### The band gap, density and formation energy of crystals that contain phosphorus

Calculations with r2SCAN in VASP give the band gap, density and formation energy of 10 crystals that contain phosphorus, collected in the table.

```
crystal               band gap (eV)  density (g/cm³)  formation energy (eV/atom)
Si5GeP8 (Cc)                    0.8              2.6                       -0.01
Ti3CuAgP6TeO24 (R3)             1.0              3.6                       -2.39
Al6Sb3As2P (Pm)                 1.0              3.8                       -0.41
Sr2Ti2P2OF2 (I4/mmm)            0.0              4.2                       -2.66
ScInPN (P3m1)                   1.1              4.3                       -0.84
AlGa3InAs4P (Cm)                1.0              4.9                       -0.48
GaInAsP (Ima2)                  0.7              5.0                       -0.40
Ga4As3P (Cm)                    1.2              5.0                       -0.46
Ga2In2SbAsP2 (Pm)               0.3              5.1                       -0.34
IrGeP (Pmn2_1)                  0.2             10.3                       -0.54
```

With 1.2 eV, Ga4As3P shows the largest band gap. Sr2Ti2P2OF2 shows the smallest, with 0.0 eV. Knowing the band gap of a crystal in this table says little about its density.